**Table: mean nearest-neighbour distance, maximum atomic spin moment and surface energy of films that contain nickel**

The table lists mean nearest-neighbour distance, maximum atomic spin moment and surface energy for 14 films that contain nickel, calculated with PBEsol in Quantum ESPRESSO.

| crystal | crystal structure | film | mean nearest-neighbour distance (Å) | max. spin moment of an atom (μB) | surface energy (J/m²) |
|---|---|---|---|---|---|
| NaNiO2(100) | C2/m | 5.0 Å | 1.92 | 0.618 | 0.79 |
| FeCo2NiB2(110) | Fmm2 | 3.6 Å | 1.96 | 2.514 | 2.78 |
| FeNiB(110) | Fmmm | 3.6 Å | 1.96 | 2.460 | 2.72 |
| MgNiO2(11-20) | R-3m | 4.5 Å | 1.98 | 1.066 | 1.84 |
| BaNiF4(010) | Cmc2_1 | 21.6 Å | 2.08 | 1.636 | 0.30 |
| Co2Ni(110) | I4/mmm | 3.4 Å | 2.34 | 1.854 | 2.81 |
| MnFe2Ni3(110) | Pmmm | 4.0 Å | 2.37 | 3.479 | 2.37 |
| CoNi(11-20) | WC type | 4.9 Å | 2.37 | 1.978 | 2.90 |
| NiCu(11-20) | WC type | 4.9 Å | 2.38 | 0.506 | 2.39 |
| FeNi(110) | P4/mmm | 3.5 Å | 2.39 | 2.872 | 2.71 |
| FeNi3(100) | I4/mmm | 7.0 Å | 2.41 | 2.989 | 2.73 |
| MnFe2Ni9(0001) | P-3m1 | 12.1 Å | 2.44 | 3.021 | 2.44 |
| Ni5Pt(100) | C2/m | 6.1 Å | 2.48 | 0.815 | 2.48 |
| CoNiPt2(110) | Pmmm | 4.3 Å | 2.53 | 2.099 | 2.09 |

The mean nearest-neighbour distance spans 1.92 Å (NaNiO2(100)) to 2.53 Å (CoNiPt2(110)). This table shows no consistent relation between the maximum atomic spin moment and the mean nearest-neighbour distance.